## Crystals that contain sulfur, extinction coefficient at 589 nm and reflectance at 589 nm

Calculated values of the extinction coefficient at 589 nm and reflectance at 589 nm follow for 11 crystals that contain sulfur. The method is TASK, and the program is VASP 6.6.1. Before these calculations, the structures were relaxed with r2SCAN. The column of mean atomic mass is derived from the formula and is not a result of the calculations.

```
crystal              structure  extinction coefficient at 589 nm  mean atomic mass (u)  reflectance at 589 nm (%)
Cu2HgGeS4                I-42m                              0.75                 66.07                      28.58
ZnCu2GeS4                  I-4                              0.45                 49.17                      28.46
CuSiBiS                    R3m                              0.63                 83.17                      35.30
CuSiAsS                    R3m                              0.39                 49.65                      29.07
Zn3Hg2TeS4                 R3m                              0.33                 85.32                      22.43
TiPbS3        cubic perovskite                              2.46                 70.25                      50.95
Mg2Zn3TeS4                 R3m                              0.00                 50.06                      13.39
LaSO                      Cmce                              0.00                 62.32                      14.74
Ga2S3                       Cc                              0.00                 47.13                      15.70
Cu2HgGeTe2S2              Fmm2                              1.16                 89.95                      32.16
In2S3                       Cc                              0.00                 65.16                      15.52
```

The extinction coefficient at 589 nm and the reflectance at 589 nm tend to rise together. Cu2HgGeS4 and CuSiBiS run against this tendency. Cu2HgGeS4 has the higher extinction coefficient at 589 nm, 0.75 against 0.63, but its reflectance at 589 nm, 28.58 %, is lower than the 35.30 % of CuSiBiS. The highest reflectance at 589 nm belongs to TiPbS3 (50.95 %), the lowest reflectance at 589 nm to Mg2Zn3TeS4 (13.39 %).